This table gives calculated values of the maximum atomic spin moments for 14 crystals that contain oxygen, obtained with revPBE in Quantum ESPRESSO 7.5. The structures used here come from an earlier relaxation with PBE. No calculation is involved in the mean atomic mass, which follows from the composition given by the formula.

| crystal | structure | max. spin moment of an atom (μB) | mean atomic mass (u) |
|---|---|---|---|
| Ti3NbO8 | C2/m | 0.004 | 30.37 |
| RuBiO3 | R3m | 0.483 | 71.61 |
| TiNbVO6 | Cm | 1.345 | 31.97 |
| NiO | R-3m | 1.359 | 37.35 |
| CaNbFePbO6 | F-43m | 1.924 | 49.20 |
| MgMn4O8 | F-43m | 2.150 | 28.62 |
| Cr2NiO4 | Imma | 2.246 | 32.38 |
| MgCr2O4 | I4_1/amd | 2.380 | 27.47 |
| FeO | R-3m | 3.307 | 35.92 |
| FeO | rock salt | 3.468 | 35.92 |
| Ti2FeNiO6 | R3 | 3.497 | 30.63 |
| Mn3CrO6 | R3 | 3.545 | 31.28 |
| BaCaNbFeO6 | F-43m | 3.822 | 42.22 |
| LiNbMnO4 | P4_322 | 4.056 | 31.25 |

The maximum atomic spin moment is largest for LiNbMnO4 (4.056 μB) and smallest for Ti3NbO8 (0.004 μB). Here the maximum atomic spin moment and the mean atomic mass do not vary together in any recognizable way. Averaged over the 5 crystals that contain iron, the maximum atomic spin moment is 3.204 μB, compared with 1.952 μB for the rest.